Calculated effective electron mass, bulk modulus, minimum direct gap and Young's modulus for a set of crystals of three elements

Listed below are 14 crystals of three elements together with their effective electron mass, bulk modulus, minimum direct gap and Young's modulus. These quantities were computed with PBE+D3(BJ), and the calculations were run in VASP.

| crystal | structure | electron mass (mₑ) | bulk modulus (GPa) | minimum direct gap (eV) | Young's modulus (GPa) |
|---|---|---|---|---|---|
| SnPbBr6 | R3 | 1.2 | 12 | 1.7 | 14 |
| SnPbI6 | R3 | 0.9 | 12 | 0.7 | 14 |
| BiSbBr6 | R3 | 0.7 | 11 | 2.4 | 15 |
| HfCdBr6 | R3 | 1.0 | 13 | 2.9 | 18 |
| CaZnCl4 | P2/m | 0.5 | 21 | 3.8 | 27 |
| Cu2ICl | P4mm | 0.2 | 25 | 1.0 | 27 |
| MgZnBr4 | C2/m | 0.3 | 21 | 3.4 | 29 |
| MgHgS2 | P3m1 | 0.1 | 58 | 0.8 | 42 |
| ScInSe3 | P3m1 | 0.2 | 37 | 1.0 | 44 |
| ZrAsBr | P3m1 | 0.8 | 31 | 1.6 | 51 |
| ZnSn3O4 | Amm2 | 0.4 | 35 | 1.9 | 52 |
| MgSnS2 | I4mm | 0.6 | 56 | 1.3 | 53 |
| TlSbO2 | P4mm | 0.3 | 40 | 1.6 | 63 |
| Hf3SeS5 | P31m | 0.5 | 38 | 1.5 | 68 |

In general, the Young's modulus tends to be higher where the bulk modulus is higher. A counterexample is provided by MgHgS2 and ZnSn3O4. With a bulk modulus of 58 GPa, MgHgS2 exceeds the 35 GPa of ZnSn3O4 in this respect, yet its Young's modulus is lower: 42 GPa, as opposed to 52 GPa for ZnSn3O4.

In the comparison of MgSnS2 with Hf3SeS5, the expected relation is again not observed: MgSnS2 shows the higher bulk modulus (56 GPa versus 38 GPa), and yet its Young's modulus of 53 GPa is lower than the value of 68 GPa for Hf3SeS5. A comparison of averages gives a mean bulk modulus of 51 GPa for the 3 crystals that contain sulfur, against 23 GPa for all other entries. Of all the entries, MgHgS2 shows the highest bulk modulus (58 GPa), while BiSbBr6 shows the lowest bulk modulus (11 GPa).